Crystals of space group P4/mmm that contain oxygen: mean nearest-neighbour distance, minimum direct gap and density

Using HSE06 as implemented in the unnamed plane-wave code, the mean nearest-neighbour distance, minimum direct gap and density of 11 crystals of space group P4/mmm that contain oxygen were calculated. The results are shown below.

```json
[
  {"crystal": "LuYAl2O6", "mean nearest-neighbour distance (Å)": 1.9837, "minimum direct gap (eV)": 4.78, "density (g/cm³)": 7.0},
  {"crystal": "LaLuAl2O6", "mean nearest-neighbour distance (Å)": 2.0086, "minimum direct gap (eV)": 4.93, "density (g/cm³)": 7.5},
  {"crystal": "Ba2ZrGeO6", "mean nearest-neighbour distance (Å)": 2.1316, "minimum direct gap (eV)": 3.74, "density (g/cm³)": 6.6},
  {"crystal": "ZnCdO2", "mean nearest-neighbour distance (Å)": 2.2583, "minimum direct gap (eV)": 2.71, "density (g/cm³)": 7.5},
  {"crystal": "Ba2ZrHfO6", "mean nearest-neighbour distance (Å)": 2.2627, "minimum direct gap (eV)": 5.06, "density (g/cm³)": 7.3},
  {"crystal": "Ba3ZnN2O", "mean nearest-neighbour distance (Å)": 2.2805, "minimum direct gap (eV)": 1.31, "density (g/cm³)": 5.6},
  {"crystal": "InSb2BrO4", "mean nearest-neighbour distance (Å)": 2.3170, "minimum direct gap (eV)": 2.59, "density (g/cm³)": 6.6},
  {"crystal": "SrMgO2", "mean nearest-neighbour distance (Å)": 2.3919, "minimum direct gap (eV)": 3.53, "density (g/cm³)": 4.3},
  {"crystal": "SrCaO2", "mean nearest-neighbour distance (Å)": 2.4951, "minimum direct gap (eV)": 4.94, "density (g/cm³)": 4.3},
  {"crystal": "Ca6SiGeO2", "mean nearest-neighbour distance (Å)": 2.5487, "minimum direct gap (eV)": 0.48, "density (g/cm³)": 3.0},
  {"crystal": "Sr6SiGeO2", "mean nearest-neighbour distance (Å)": 2.7270, "minimum direct gap (eV)": 0.26, "density (g/cm³)": 4.3}
]
```

The mean nearest-neighbour distance is largest for Sr6SiGeO2 and smallest for LuYAl2O6, with values of 2.7270 Å and 1.9837 Å. Taken as a whole, the table shows a tendency for the mean nearest-neighbour distance to be smaller in crystals whose density is higher. ZnCdO2 goes against this trend. Its density is higher than that of LuYAl2O6, 7.5 g/cm³ against 7.0 g/cm³. Yet its mean nearest-neighbour distance is larger, 2.2583 Å against 1.9837 Å. The tendency is broken again by Ba2ZrHfO6 and Ba2ZrGeO6. With 7.3 g/cm³, the density of Ba2ZrHfO6 is higher than the 6.6 g/cm³ of Ba2ZrGeO6, whereas its mean nearest-neighbour distance is larger, at 2.2627 Å compared with 2.1316 Å.